# Calculated density, Fermi velocity and mean nearest-neighbour distance across crystals that contain ruthenium

The values of density, Fermi velocity and mean nearest-neighbour distance in the table come from r2SCAN+SOC calculations in the unnamed plane-wave code on 16 crystals that contain ruthenium.

| crystal | structure | density (g/cm³) | mean Fermi velocity (×10⁵ m/s) | mean nearest-neighbour distance (Å) |
|---|---|---|---|---|
| ScCd2Ru | Heusler | 8.466 | 3.326 | 2.87 |
| Nb3Ru | Fm-3m | 9.480 | 5.343 | 2.79 |
| NbRu | CsCl type | 10.219 | 3.234 | 2.74 |
| RuMo | WC type | 11.260 | 5.237 | 2.73 |
| InRu2W | Heusler | 13.414 | 1.840 | 2.72 |
| Pt3Ru | P4/mmm | 19.221 | 3.546 | 2.71 |
| NbRu | Cmmm | 10.208 | 4.260 | 2.71 |
| LaRu2 | P6/mmm | 8.293 | 3.421 | 2.70 |
| ScZn2Ru | Heusler | 7.603 | 3.700 | 2.70 |
| PtRu2W | Heusler | 16.410 | 3.705 | 2.67 |
| TiAgRuW | P4mm | 11.510 | 3.486 | 2.67 |
| TiRu | CsCl type | 8.573 | 6.662 | 2.66 |
| AlRu2W | Heusler | 12.147 | 2.268 | 2.64 |
| Ti2AlRu | P3m1 | 5.903 | 2.843 | 2.64 |
| RuW | Cmmm | 16.005 | 4.694 | 2.62 |
| PdRuSi2 | P4/mmm | 8.305 | 5.522 | 2.56 |

Of all entries, Pt3Ru has the highest density, at 19.221 g/cm³, and Ti2AlRu has the lowest, at 5.903 g/cm³. We find no clear link between the density and the Fermi velocity in this set. For the 5 crystals that contain tungsten, the mean density is 13.897 g/cm³, while the remaining crystals average 9.776 g/cm³.